We calculated the density of states near the Fermi level and Fermi velocity of 11 crystals of space group P4/mmm at the LDA level with GPAW. The values are listed in the table below. The atomic positions and cell parameters used were those obtained from a previous r2SCAN relaxation.

| crystal | DOS within 0.2 eV of the Fermi level (states/eV per atom) | mean Fermi velocity (×10⁵ m/s) |
|---|---|---|
| ZrTiCN | 0.33 | 6.04 |
| TiAlAg2 | 0.95 | 3.84 |
| Cd2TeS | 0.27 | 4.80 |
| ZnSnSe2 | 0.23 | 8.18 |
| CdCoO2 | 1.20 | 1.01 |
| ReW3 | 0.66 | 5.53 |
| ZnCuH2 | 0.24 | 9.28 |
| Al3Mo | 0.57 | 5.45 |
| Al2RhIr | 0.29 | 4.46 |
| HgSnSe2 | 0.25 | 7.94 |
| HfNbC2 | 0.30 | 6.90 |

The density of states near the Fermi level ranges from 0.23 states/eV per atom for ZnSnSe2 to 1.20 states/eV per atom for CdCoO2. On the whole, the density of states near the Fermi level tends to be lower where the Fermi velocity is higher. ZrTiCN and Cd2TeS provide a counterexample. The Fermi velocity of ZrTiCN is higher (6.04 ×10⁵ m/s against 4.80 ×10⁵ m/s), but the density of states near the Fermi level of ZrTiCN is higher (0.33 states/eV per atom against 0.27 states/eV per atom). ReW3 and Al2RhIr also run counter to the trend: although the Fermi velocity of ReW3 is higher (5.53 ×10⁵ m/s compared with 4.46 ×10⁵ m/s), its density of states near the Fermi level, at 0.66 states/eV per atom, is higher than that of Al2RhIr, at 0.29 states/eV per atom.